Density, minimum direct gap and volume per atom across crystals that contain gallium

Below you'll find 10 crystals that contain gallium with their density, minimum direct gap and volume per atom. These are calculated values. The method was PBEsol, run in the unnamed code. Mean atomic mass needs no calculation here. The formula alone gives it.

```
crystal      structure  mean atomic mass (u)  density (g/cm³)  minimum direct gap (eV)  volume per atom (Å³)
Al2GaInSb4       P-4m2                 90.69             4.97                    0.465                  30.3
AlGa3Sb4           R3m                 90.40             5.23                    0.178                  28.7
AlGa7Sb8         P-4m2                 93.07             5.40                    0.148                  28.6
AlGaIn2AsP3         Cm                 61.77             4.40                    0.825                  23.3
Al4GaAs5           R3m                 55.23             4.02                    1.230                  22.8
AlGa5As5P         P3m1                 65.10             4.86                    0.649                  22.2
Ga3CuP2S2        P-4m2                 49.85             4.31                    0.683                  19.2
Al4GaIn7N12       P3m1                 47.89             5.94                    0.466                  13.4
ScGa3N4          P-43m                 38.77             5.33                    2.497                  12.1
AlGa6InN8           Pm                 42.01             5.95                    1.460                  11.7
```

ScGa3N4 has the largest minimum direct gap in the table, at 2.497 eV. AlGa7Sb8 has the smallest, at 0.148 eV. Mean atomic mass and minimum direct gap mostly move in opposite directions. Where the mean atomic mass is higher, the minimum direct gap is usually smaller. AlGaIn2AsP3 and Al4GaIn7N12 go against this. AlGaIn2AsP3 has the higher mean atomic mass, 61.77 u against 47.89 u. Yet its minimum direct gap is larger, 0.825 eV against 0.466 eV. For the 3 crystals that contain nitrogen, I get a mean minimum direct gap of 1.474 eV. The remaining ones give 0.597 eV. Not all of these crystals are known to be makeable. Calculations of this kind cannot settle that. Some exist only on paper.